This table lists work function, density of states near the Fermi level and surface energy for 14 films with (110) faces. All values were calculated with PBE in SIESTA.

```
crystal        crystal structure    film  work function (eV)  DOS within 0.2 eV of the Fermi level (states/eV per atom)  surface energy (J/m²)
In2Au(110)          antifluorite  11.8 Å                 4.0                                                        0.4                    0.6
LiAg(110)              CsCl type  13.5 Å                 3.3                                                        0.3                    0.7
Hf2CN(110)                P4/mmm   6.9 Å                 2.7                                                        0.2                    1.7
Ti2ZnPt(110)                P4mm   4.6 Å                 3.6                                                        1.0                    1.7
Al2CoRh(110)              P4/mmm   8.3 Å                 4.7                                                        0.6                    2.1
Nb(110)                      bcc  14.0 Å                 4.1                                                        1.4                    2.2
TiTaCoRu(110)               P4mm   4.4 Å                 4.0                                                        0.8                    2.2
Ta(110)                      bcc   9.3 Å                 4.3                                                        1.3                    2.5
TiRu(110)              CsCl type  13.1 Å                 4.1                                                        0.6                    2.7
ZrN(110)               rock salt  16.3 Å                 2.2                                                        0.4                    2.7
NiRu(110)                 P4/mmm  16.5 Å                 4.5                                                        1.6                    2.7
TiN(110)               rock salt   7.5 Å                 2.8                                                        0.5                    2.8
Mo(110)                      bcc  13.4 Å                 4.1                                                        0.8                    3.0
ReWB(110)                   Fmmm   6.1 Å                 4.0                                                        0.8                    3.4
```

The work function ranges from 2.2 eV for ZrN(110) to 4.7 eV for Al2CoRh(110). The work functions mostly follow the densities of states near the Fermi level. A crystal with a higher density of states near the Fermi level usually has a larger work function. Compare Ti2ZnPt(110) with Al2CoRh(110). The density of states near the Fermi level of Ti2ZnPt(110), 1.0 states/eV per atom, is higher than the 0.6 states/eV per atom of Al2CoRh(110). The work function of Ti2ZnPt(110), 3.6 eV, is smaller than the 4.7 eV of Al2CoRh(110). This goes against the tendency.